### Computed elastic constant C13 and mean nearest-neighbour distance of crystals that contain nitrogen

This page collects the elastic constant C13 and mean nearest-neighbour distance of 14 crystals that contain nitrogen, as calculated with PBEsol in the unnamed code.

```
crystal    structure  C13 (GPa)  mean nearest-neighbour distance (Å)
HfNbRu2N4       P3m1      25.76                                 2.02
Lu2BiN        P4/nmm      26.17                                 2.42
CdAgN          P-6m2      48.11                                 2.12
ZnAlSeN          R3m      61.68                                 2.08
Al5GaP3N3       P3m1      74.58                                 2.04
LaSc2N3        P-3m1      99.36                                 2.33
ScGa5N6         P3m1     100.23                                 1.96
ZrNbN2        P4/nmm     108.66                                 2.19
Nb3CN2        I4/mmm     118.92                                 2.18
Zr2TiTaN4     P4/mmm     131.63                                 2.22
Ti2N           P-31m     132.09                                 2.07
ZrN        NiAs type     132.28                                 2.28
ScVN2           R-3m     159.34                                 2.10
MoN         P6_3/mmc     225.61                                 2.15
```

The elastic constant C13 ranges from 25.76 GPa for HfNbRu2N4 up to 225.61 GPa for MoN. Knowing the elastic constant C13 of a crystal in this table tells one little about its mean nearest-neighbour distance.